**Calculated mean nearest-neighbour distance, ionisation energy and surface energy of films that contain bismuth**

For 9 films that contain bismuth, the mean nearest-neighbour distance, ionisation energy and surface energy were computed with PBEsol. The program used was VASP 6.6.1. The table summarises the results.

| crystal | crystal structure | film | mean nearest-neighbour distance (Å) | ionisation energy (eV) | surface energy (J/m²) |
|---|---|---|---|---|---|
| Li3Bi(0001) | P6_3/mmc | 8.5 Å | 2.71 | 3.032 | 0.366 |
| BiSb3(11-20) | R3m | 8.8 Å | 2.92 | 4.312 | 0.402 |
| KMgBi(100) | P4/nmm | 9.7 Å | 3.11 | 3.460 | 0.428 |
| Bi4Te3(11-20) | R-3m | 8.9 Å | 2.96 | 4.179 | 0.466 |
| Al3GaBiAs3(11-20) | R3m | 10.3 Å | 2.48 | 4.705 | 0.576 |
| Bi2Se2O(100) | P4/nmm | 6.1 Å | 2.56 | 4.793 | 0.629 |
| Li2ScBiS4(010) | C2/m | 5.7 Å | 2.47 | 4.975 | 0.894 |
| TiCoBi(110) | half-Heusler | 6.3 Å | 2.47 | 4.184 | 1.670 |
| ZrCoBi(110) | half-Heusler | 10.9 Å | 2.56 | 4.055 | 1.677 |

The table suggests an inverse connection between surface energy and mean nearest-neighbour distance. Crystals with a higher surface energy usually show a smaller mean nearest-neighbour distance. Not every crystal fits this picture. For KMgBi(100) the surface energy is 0.428 J/m², which is higher than the 0.366 J/m² of Li3Bi(0001), but for Li3Bi(0001) the mean nearest-neighbour distance is 2.71 Å, and that of KMgBi(100), 3.11 Å, is larger.